Minimum direct gaps of crystals that contain boron

For 6 crystals that contain boron, the table gives the minimum direct gaps as calculated with r2SCAN+D4. The calculations were run in VASP 6.6.1. The relaxation of the structures was done separately, with r2SCAN+D3(BJ), before these calculations. The mean atomic mass column does not come from the calculations but from the chemical formula.

| crystal | mean atomic mass (u) | minimum direct gap (eV) |
|---|---|---|
| AlB7Sb8 | 67 | 0.3 |
| AlB7As8 | 44 | 0.7 |
| AlB7P8 | 22 | 0.8 |
| AlGa2BAs4 | 60 | 1.2 |
| AlGa2BN4 | 29 | 2.7 |
| AlB7N8 | 13 | 3.2 |

There is a general tendency for the minimum direct gap to fall as the mean atomic mass rises, though not in every case. This does not hold for AlGa2BAs4 and AlB7As8. Although AlGa2BAs4 has a higher mean atomic mass, 60 u against 44 u, its minimum direct gap of 1.2 eV is larger than the 0.7 eV of AlB7As8.